Crystals that contain zinc: band gap, elastic constant C12 and Young's modulus

13 crystals that contain zinc with their band gap, elastic constant C12 and Young's modulus, calculated with PBEsol in the unnamed plane-wave code.

| crystal | structure | band gap (eV) | C12 (GPa) | Young's modulus (GPa) |
|---|---|---|---|---|
| Zn3Cd3Se2S4 | P3m1 | 1.110 | 50 | 59.3 |
| HfZnCu2Se4 | I-4 | 1.014 | 62 | 44.5 |
| Zn3HgSeS3 | P3m1 | 0.792 | 52 | 70.7 |
| Zn2CdSe3 | P6_3mc | 0.766 | 45 | 58.8 |
| Zn6TeSe5 | P3m1 | 0.431 | 46 | 70.9 |
| Zn5CdTe5Se | P3m1 | 0.419 | 37 | 56.1 |
| ZnCd3Te2Se2 | P3m1 | 0.228 | 39 | 44.0 |
| Ta2ZnMo | Heusler | 0.000 | 196 | 131.3 |
| ZnFe3 | Cu3Au type | 0.000 | 130 | 155.5 |
| SrZnCuGe2 | I-4m2 | 0.000 | 28 | 113.2 |
| BaHfZn2 | P4/mmm | 0.000 | 42 | 76.0 |
| TiZnCo6C2 | P4/mmm | 0.000 | 145 | 308.3 |
| ZrZn4Sb2As2 | P4/mmm | 0.000 | 40 | 78.0 |

Crystals that contain selenium (7 of them) average 0.680 eV in band gap, against 0.000 eV for the others. Young's modulus tends to fall as band gap rises in this table. For Zn3Cd3Se2S4 the band gap is larger than for ZnCd3Te2Se2 (1.110 eV, 0.228 eV), but the Young's modulus is higher (59.3 GPa, 44.0 GPa).